So far I have finished 11 point defects in crystals that contain boron. The table shows their maximum atomic spin moment and gap between filled and empty levels, all calculated with LDA in SIESTA. Before these calculations, the structures had been relaxed with r2SCAN.

```
crystal   crystal structure                                     defect  max. spin moment of an atom (μB)  gap between filled and empty levels (eV)
AlBO3                  R-3c                 Zn-doped, cell of 40 atoms                              0.19                                      0.00
Mg3BN3               P4/mmm           B interstitial, cell of 57 atoms                              0.13                                      0.00
CuBC4N4               P-43m                 Ga-doped, cell of 40 atoms                              0.23                                      0.00
AlGaB4N6                 Pm  B vacancy (site 3 of 4), cell of 23 atoms                              0.41                                      0.00
GaBO3                  R-3c                 Ge-doped, cell of 40 atoms                              0.32                                      0.04
NaMgBO3                C2/c                 Pb-doped, cell of 36 atoms                              0.43                                      0.26
BN                 wurtzite                B vacancy, cell of 47 atoms                              0.55                                      0.31
AlBN2                Pmc2_1           H interstitial, cell of 65 atoms                              0.35                                      0.60
BAsO4                   I-4         B-on-As antisite, cell of 30 atoms                              0.42                                      0.75
BPO4                    I-4           P interstitial, cell of 31 atoms                              0.65                                      0.82
InBO3                  R-3c                                    4.17% N                              0.69                                      0.87
```

Of the crystals in the table, InBO3 with 4.17% N has the largest maximum atomic spin moment (0.69 μB) and the B interstitial in Mg3BN3 the smallest maximum atomic spin moment (0.13 μB). I see a general tendency for a larger maximum atomic spin moment to go with a larger gap between filled and empty levels. The trend fails for the B vacancy in AlGaB4N6 and Ge-doped GaBO3. The B vacancy in AlGaB4N6 leads in maximum atomic spin moment, 0.41 μB to 0.32 μB, and yet its gap between filled and empty levels of 0.00 eV is smaller than the 0.04 eV of Ge-doped GaBO3. Another exception comes from Pb-doped NaMgBO3 and the H interstitial in AlBN2. Although Pb-doped NaMgBO3 has the larger maximum atomic spin moment of the two (0.43 μB versus 0.35 μB), its gap between filled and empty levels (0.26 eV) is smaller than that of the H interstitial in AlBN2 (0.60 eV).